This record gives calculated substitution energy and density of states near the Fermi level for 11 vanadium-doped crystals. The calculations were run in GPAW with r2SCAN.

```
crystal	crystal structure	defect	substitution energy (eV)	DOS within 0.4 eV of the Fermi level (states/eV per atom)
HfB2	P6/mmm	V-doped, cell of 24 atoms	1.62	0.2
TiB2	P6/mmm	V-doped, cell of 24 atoms	1.10	0.2
Hf2TiC3	P-3m1	V-doped, cell of 24 atoms	1.18	0.2
WMo2C3	P-6m2	V-doped, cell of 24 atoms	0.06	0.2
HfTa2C3	Immm	V-doped, cell of 30 atoms	0.83	0.3
TiTaAl6	Cmmm	V-doped, cell of 32 atoms	0.23	0.3
TaB2	P6/mmm	V-doped, cell of 24 atoms	-0.21	0.3
TaSiC2	P3m1	V-doped, cell of 36 atoms	-0.09	0.4
TaW2MoN4	P-3m1	V-doped, cell of 32 atoms	-0.39	0.4
TiMoN2	P3m1	V-doped, cell of 32 atoms	-1.13	0.5
Ta2W	P4/mmm	V-doped, cell of 24 atoms	0.22	0.9
```

As a rule, where the density of states near the Fermi level was higher, the substitution energy was lower. V-doped HfTa2C3 and V-doped WMo2C3 went against this trend. V-doped HfTa2C3 had the higher density of states near the Fermi level of the two (0.3 states/eV per atom against 0.2 states/eV per atom), yet its substitution energy was higher: 0.83 eV against 0.06 eV. The 3 crystals that contain hafnium had a mean substitution energy of 1.21 eV, the others one of −0.03 eV.

All defects were neutral, and their energies referred to atoms exchanged with the pure elements.